This table brings together the band gap and maximum atomic spin moment of 18 crystals that contain chromium. The numbers come from calculations with HSEsol in VASP. We took structures that had already been relaxed with PBE. Mean atomic masses are included for reference. They come from the formulas, not from the calculations.

| crystal | mean atomic mass (u) | band gap (eV) | max. spin moment of an atom (μB) |
|---|---|---|---|
| MnCr2S4 (spinel) | 41 | 1.920 | 4.414 |
| CrTe (NiAs type) | 90 | 0.000 | 3.992 |
| Cr2F5 (C2/c) | 28 | 2.074 | 3.751 |
| BaCr2Bi2O (P4/mmm) | 113 | 0.000 | 3.455 |
| ZrCrAgTe4 (P2/m) | 109 | 0.000 | 3.435 |
| LiCrAsI (P3m1) | 65 | 0.516 | 3.401 |
| LiCrAsBr (P3m1) | 53 | 1.057 | 3.370 |
| CsCrAsPTe7 (P1) | 108 | 0.759 | 3.311 |
| CsCrP2Te7 (C2) | 104 | 0.780 | 3.281 |
| NaCrSe2 (R-3m) | 58 | 1.272 | 3.256 |
| ZrCrAgSe4 (P2/m) | 81 | 0.592 | 3.237 |
| ZnCr2Se4 (spinel) | 69 | 1.074 | 3.213 |
| ZrHfCr2N4 (Cmmm) | 54 | 0.000 | 3.185 |
| Cr2CdS4 (spinel) | 49 | 1.846 | 3.139 |
| ZnCr2S4 (spinel) | 43 | 1.577 | 3.107 |
| ZrCrAgS4 (P2/m) | 54 | 1.110 | 3.097 |
| CsCrP2Se7 (C2) | 73 | 2.058 | 3.097 |
| Cr2CuO4 (spinel) | 33 | 0.000 | 2.863 |

Across this set, knowing the maximum atomic spin moment of a crystal says little about its mean atomic mass. A nearly equal maximum atomic spin moment, 3.370 μB for LiCrAsBr and 3.311 μB for CsCrAsPTe7, does not mean a similar mean atomic mass: here it is 53 u against 108 u. A clean group trend shows up in ZrCrAgS4 3.097 μB, ZrCrAgSe4 3.237 μB, ZrCrAgTe4 3.435 μB. As one element moves down its group, the maximum atomic spin moment goes up each time.